Below are 7 crystals of space group Fm-3m with their Debye temperature, Poisson's ratio and elastic constant C11. Every value comes from a GFN1-xTB calculation in tblite.

```
crystal,elastic Debye temperature (K),Poisson's ratio,C11 (GPa)
Pt7Sn,112.8,0.47,235.1
AlPd7,193.2,0.43,155.6
Rh7W,382.5,0.29,328.1
Rh7Sn,398.4,0.29,311.0
TiRh7,415.9,0.26,288.9
Ir7W,330.5,0.26,373.4
TiIr7,351.1,0.22,331.7
```

As a rule, though not without exceptions, a higher Poisson's ratio goes with a lower elastic constant C11 in this table. Rh7W and TiRh7 go against the tendency. With 0.29 against 0.26, the Poisson's ratio of Rh7W is higher, while its elastic constant C11, 328.1 GPa, is higher than that of TiRh7, 288.9 GPa. The elastic constant C11 ranges from 155.6 GPa for AlPd7 to 373.4 GPa for Ir7W.